Given below are elastic constant C12, Debye temperature, mean nearest-neighbour distance and longitudinal speed of sound of 14 crystals of space group R3, as calculated with PET-OMat-S+D3(BJ) using UPET.

```
crystal     C12 (GPa)  elastic Debye temperature (K)  mean nearest-neighbour distance (Å)  longitudinal speed of sound (km/s)
Sc2AlN3           174                         600.59                                2.007                               8.073
Si3Ge3N8          140                         770.50                                1.765                               9.075
Ru4SiGe3          135                         406.72                                2.426                               5.568
LaFe2BiO6         125                         433.20                                2.075                               5.498
AlGa4InN6         113                         598.14                                1.943                               7.184
BaHfFe2O6         100                         424.47                                2.058                               5.511
AlGa2InS6          76                         335.34                                2.399                               5.510
AlGaIn2S6          72                         310.42                                2.418                               5.190
Li2WSnO6           56                         541.87                                1.951                               6.179
Li2TaSbO6          50                         613.09                                1.966                               6.676
AlGa4InAs6         46                         305.86                                2.472                               4.692
AlGa7As6P2         43                         356.45                                2.400                               4.969
In8As7P            39                         232.27                                2.618                               3.836
AlGa4InSb6         35                         232.74                                2.670                               3.923
```

Where the elastic constant C12 is higher, the longitudinal speed of sound is usually higher as well. Against this trend, the longitudinal speed of sound of LaFe2BiO6 (5.498 km/s) is lower than that of Li2TaSbO6 (6.676 km/s), even though the elastic constant C12 of LaFe2BiO6 (125 GPa) is higher than that of Li2TaSbO6 (50 GPa). Sc2AlN3 has the highest elastic constant C12 in the table, at 174 GPa. AlGa4InSb6 has the lowest, at 35 GPa.